Calculations were carried out with VASP 6.6.1 at the LAK level for 7 crystals that contain molybdenum. The density of states near the Fermi level and mean nearest-neighbour distance obtained are listed below.

```
crystal     structure  DOS within 0.2 eV of the Fermi level (states/eV per atom)  mean nearest-neighbour distance (Å)
VMo2N3            R32                                                      0.543                                2.145
TiCo3Ir3Mo      P-4m2                                                      0.520                                2.639
MoGe            P2_13                                                      0.687                                2.506
NbMo             Cmm2                                                      0.717                                2.763
MoB              Cmcm                                                      0.428                                2.095
Ga2Mo3         P4/mbm                                                      0.698                                2.556
NbRuMo2         F-43m                                                      0.878                                2.775
```

Crystals with a larger mean nearest-neighbour distance tend to have a higher density of states near the Fermi level as well. TiCo3Ir3Mo goes against this: its mean nearest-neighbour distance is larger than that of MoGe (2.639 Å against 2.506 Å), yet its density of states near the Fermi level is lower (0.520 states/eV per atom against 0.687 states/eV per atom). The density of states near the Fermi level ranges from 0.428 states/eV per atom for MoB to 0.878 states/eV per atom for NbRuMo2.